This table covers 9 titanium vacancies. For each one it gives the density of states near the Fermi level, outward shift of the neighbours, maximum shift of a host atom and defect formation energy. We calculated these with r2SCAN, using VASP 6.6.1.

| crystal | crystal structure | defect | DOS within 0.4 eV of the Fermi level (states/eV per atom) | mean outward shift of neighbours (Å) | max. shift of a host atom (Å) | defect formation energy (eV) |
|---|---|---|---|---|---|---|
| TiTaC2 | P4/mmm | Ti vacancy, cell of 31 atoms | 0.230 | 0.08 | 0.087 | 6.34 |
| Ti8CN3 | P-4m2 | Ti vacancy (site 1 of 4), cell of 23 atoms | 0.588 | 0.04 | 0.147 | 3.86 |
| ZrHfTi2Si8 | Pm | Ti vacancy (site 2 of 2), cell of 23 atoms | 0.279 | -0.07 | 0.135 | 3.29 |
| HfTi5N6 | P2/m | Ti vacancy (site 3 of 3), cell of 23 atoms | 0.354 | 0.09 | 0.116 | 3.02 |
| Ti2TaNbAl12 | Pmmm | Ti vacancy, cell of 31 atoms | 0.307 | -0.01 | 0.107 | 2.98 |
| ZrTiN2 | R-3m | Ti vacancy, cell of 27 atoms | 0.284 | 0.12 | 0.127 | 2.79 |
| TiAl6W | Cmmm | Ti vacancy, cell of 31 atoms | 0.293 | -0.01 | 0.119 | 2.44 |
| TiAl2 | I4_1/amd | Ti vacancy, cell of 23 atoms | 0.422 | -0.02 | 0.063 | 2.28 |
| TiSi2 | Cmcm | Ti vacancy, cell of 29 atoms | 0.265 | -0.09 | 0.162 | 1.39 |

The highest density of states near the Fermi level belongs to the Ti vacancy in Ti8CN3, with 0.588 states/eV per atom. The lowest density of states near the Fermi level belongs to the Ti vacancy in TiTaC2, with 0.230 states/eV per atom. For these crystals, the density of states near the Fermi level does not follow the outward shift of the neighbours in any clear way. 3 crystals in the table contain nitrogen. Their mean density of states near the Fermi level is 0.409 states/eV per atom. The other crystals have a mean density of states near the Fermi level of 0.299 states/eV per atom. The defects carry no charge. Their energies count atoms as exchanged with the pure elements.